For this exercise, 11 crystals of three elements were calculated with MS2 in VASP 6.6.1, and the table gives their effective electron mass, band gap and effective hole mass. Before these calculations, the structures were relaxed with a different method, PBE.

\begin{tabular}{lrrr}
\hline
crystal & electron mass (mₑ) & band gap (eV) & hole mass (mₑ) \\
\hline
Ga3InN4 (Pm) & 0.094 & 0.810 & 0.275 \\
CaLiAs (P-62m) & 0.323 & 1.627 & 0.315 \\
Zn4SeS3 (R3m) & 0.164 & 1.795 & 0.398 \\
Al7InN8 (P3m1) & 0.466 & 1.484 & 0.812 \\
BeAl2O4 (Pnma) & 0.402 & 6.586 & 1.111 \\
PbTiO3 (I4/m) & 1.266 & 2.592 & 1.180 \\
GeSnO4 (Pmn2\_1) & 0.178 & 0.998 & 1.494 \\
Rb4Br3Cl (Pm-3m) & 0.421 & 4.972 & 1.721 \\
ZrGeO4 (Cmmm) & 0.354 & 1.587 & 1.742 \\
YTaO4 (P2/c) & 1.864 & 4.224 & 2.091 \\
SnPbO3 (I4/m) & 0.486 & 1.521 & 3.161 \\
\hline
\end{tabular}

If we order the crystals by effective electron mass, the effective hole mass mostly increases along the list as well. Not every pair follows this. Although Al7InN8 has a larger effective electron mass than GeSnO4 (0.466 mₑ against 0.178 mₑ), its effective hole mass is smaller (0.812 mₑ against 1.494 mₑ). In this set, no crystal has an effective hole mass above that of SnPbO3 (3.161 mₑ), and none has one below that of Ga3InN4 (0.275 mₑ). Averaged over the 6 crystals that contain oxygen, the effective hole mass is 1.796 mₑ, against 0.704 mₑ for the remaining crystals.